The table below lists the formation energy, minimum optical phonon frequency and volume per atom of 13 crystals with the cubic Laves structure, all calculated with SevenNet-l3i5 in SevenNet.

| crystal | formation energy (eV/atom) | min. optical phonon at Γ (cm⁻¹) | volume per atom (Å³) |
|---|---|---|---|
| Li2Lu | 0.10 | 80.17 | 22.16 |
| Li2La | 0.08 | 32.26 | 26.24 |
| HfNb2 | 0.08 | 69.17 | 19.85 |
| NaAg2 | -0.09 | 48.56 | 21.82 |
| NaCd2 | -0.15 | 40.66 | 25.66 |
| NbZn2 | -0.17 | 98.26 | 15.14 |
| HfW2 | -0.19 | 93.24 | 18.48 |
| HfZn2 | -0.23 | 85.94 | 16.59 |
| NaAu2 | -0.37 | 41.31 | 21.03 |
| NaPt2 | -0.38 | 62.15 | 18.23 |
| ScCo2 | -0.39 | 110.86 | 13.58 |
| ScAl2 | -0.51 | 151.21 | 18.18 |
| ScNi2 | -0.55 | 114.28 | 13.68 |

There is a tendency for a larger volume per atom to go with a lower minimum optical phonon frequency. It is a tendency, not a strict rule. The tendency does not hold for Li2Lu and NaAu2. Although Li2Lu has a larger volume per atom (22.16 Å³ against 21.03 Å³), its minimum optical phonon frequency (80.17 cm⁻¹) is higher than that of NaAu2 (41.31 cm⁻¹). The same kind of exception shows up for ScAl2 and NbZn2. Going by volume per atom, ScAl2 is ahead with 18.18 Å³ to 15.14 Å³, and still its minimum optical phonon frequency of 151.21 cm⁻¹ is higher than the 98.26 cm⁻¹ we get for NbZn2.